### Summary of outward shift of the neighbours and maximum shift of a host atom across point defects in crystals that contain oxygen

I've put the outward shift of the neighbours and maximum shift of a host atom of 18 point defects in crystals that contain oxygen into the table below. The figures come from MACE-MPA-0 calculations run in MACE 0.3.16.

```
crystal     crystal structure                                                                 defect  mean outward shift of neighbours (Å)  max. shift of a host atom (Å)
Hf3WO8                   Amm2                              O vacancy (site 4 of 6), cell of 23 atoms                                 -0.09                          0.319
MgZn3O4                  P3m1                             Zn vacancy (site 1 of 3), cell of 31 atoms                                  0.16                          0.356
MgTi2GeO6                  R3                                           Ge vacancy, cell of 39 atoms                                  0.06                          0.486
SrHfMoO6                F-43m                                           Sr vacancy, cell of 35 atoms                                  0.12                          0.157
In2O3                    Ia-3                             In vacancy (site 2 of 2), cell of 39 atoms                                  0.26                          0.269
HfZn2SnO6                  R3                      Sn-on-Zn antisite (site 2 of 2), cell of 40 atoms                                  0.29                          0.299
TiMoBi2O8                  C2                             Bi vacancy (site 2 of 2), cell of 23 atoms                                  0.25                          0.509
NbO                     Pm-3m                                           Nb vacancy, cell of 23 atoms                                  0.02                          0.097
Ir3RuO8                  Immm                              O vacancy (site 1 of 3), cell of 23 atoms                                 -0.10                          0.179
Li3BiO4                  P2/c                              O vacancy (5-fold site), cell of 31 atoms                                  0.13                          0.349
Mg2Zn2CdO5                 Cm                             Mg vacancy (site 2 of 2), cell of 29 atoms                                  0.24                          0.269
SrTiO3       cubic perovskite                                           Sr vacancy, cell of 34 atoms                                  0.09                          0.102
BaZrO3                   Cmmm  Ba vacancy, +0.8% biaxial strain in the (110) plane, cell of 29 atoms                                  0.13                          0.164
Hf2SiSnO8                Cmm2                              O vacancy (site 2 of 4), cell of 23 atoms                                 -0.10                          0.736
MgZn7O8                  P3m1                              O vacancy (site 7 of 8), cell of 47 atoms                                 -0.25                          0.324
TaNb3O8                  Cmmm                              O vacancy (site 1 of 3), cell of 23 atoms                                 -0.36                          0.449
Mg2TiGeO6                  R3                             Mg vacancy (site 2 of 2), cell of 39 atoms                                  0.12                          0.166
Li6PBrO5                F-43m                              O vacancy (6-fold site), cell of 51 atoms                                  0.47                          0.469
```

The maximum shift of a host atom ranges from 0.097 Å for the Nb vacancy in NbO up to 0.736 Å for the O vacancy in Hf2SiSnO8. The outward shift of the neighbours does not follow the maximum shift of a host atom in any clear way in this set.